# Calculated reflectance at 589 nm and elastic constant C33 for crystals of space group I-42d

Below are 10 crystals of space group I-42d. For each, the table gives reflectance at 589 nm and elastic constant C33 as calculated with r2SCAN in VASP.

| crystal | reflectance at 589 nm (%) | C33 (GPa) |
|---|---|---|
| CdGeP2 | 40 | 100.6 |
| MgSiAs2 | 31 | 77.7 |
| MgSiP2 | 27 | 90.0 |
| CuAsN2 | 30 | 247.4 |
| CdSiAs2 | 41 | 89.0 |
| GaCuSe2 | 35 | 98.0 |
| AgGaS2 | 22 | 80.2 |
| MgGeP2 | 31 | 88.3 |
| MgPbP2 | 37 | 77.1 |
| InAgSe2 | 27 | 60.5 |

Elastic constant C33 says little about reflectance at 589 nm in this set. No clear pattern shows.